## Calculated elastic constant C13, lattice parameter a and elastic constant C33 of crystals of space group P4_2/mnm

For 8 crystals of space group P4_2/mnm, the elastic constant C13, lattice parameter a and elastic constant C33 were computed at the CHGNet 0.3.0 level with the chgnet package. The results are collected in the table.

```
crystal  C13 (GPa)   a (Å)  C33 (GPa)
Al2MoO6      132.1  4.5319      367.6
Ga2MoO6      105.2  4.6369      315.5
SiO2         131.8  4.2281      484.7
GeO2         120.2  4.4847      444.0
In2MoO6      104.1  4.8767      255.2
TiO2         149.3  4.6502      387.8
HfO2         165.7  4.8677      381.3
SnO2         112.4  4.8349      296.2
```

The largest lattice parameter a in the table is found for In2MoO6 (4.8767 Å), the smallest for SiO2 (4.2281 Å). Crystals with a larger lattice parameter a tend to have a lower elastic constant C33.

This tendency is not followed by TiO2 and Al2MoO6. Although TiO2 has the larger lattice parameter a (4.6502 Å against 4.5319 Å), its elastic constant C33 is higher (387.8 GPa against 367.6 GPa). For HfO2 relative to Ga2MoO6, too, the tendency is not observed. With 4.8677 Å against 4.6369 Å, the lattice parameter a of HfO2 is larger, whereas its elastic constant C33 of 381.3 GPa is higher than the value of 315.5 GPa found for Ga2MoO6.